Calculated mean nearest-neighbour distance and minimum direct gap of sheets that contain indium

We calculate the mean nearest-neighbour distance and minimum direct gap of 6 sheets that contain indium with optB88-vdW, using CP2K, and collect the results in the table below.

| crystal | form | mean nearest-neighbour distance (Å) | minimum direct gap (eV) |
|---|---|---|---|
| InSbTe2Se | single layer | 2.9799 | 0.7 |
| InSe | single layer | 2.6907 | 1.5 |
| InTe | single layer | 2.8623 | 1.4 |
| InS | single layer | 2.5603 | 1.7 |
| GaIn3Se4 | 2 layers | 2.6205 | 0.9 |
| In2Sb2Te5S | single layer | 2.8663 | 0.6 |

The largest value of the minimum direct gap belongs to InS (1.7 eV) and the smallest to In2Sb2Te5S (0.6 eV). The table shows a tendency for the minimum direct gap to decrease as the mean nearest-neighbour distance increases.

InSbTe2Se departs from this tendency. Its mean nearest-neighbour distance is larger than that of In2Sb2Te5S (2.9799 Å against 2.8663 Å), but its minimum direct gap is larger (0.7 eV against 0.6 eV). The mean nearest-neighbour distance barely separates InTe (2.8623 Å) from In2Sb2Te5S (2.8663 Å), while the minimum direct gap does: 1.4 eV against 0.6 eV. The 3 crystals that contain tellurium have a mean minimum direct gap of 0.9 eV, and the others have one of 1.4 eV.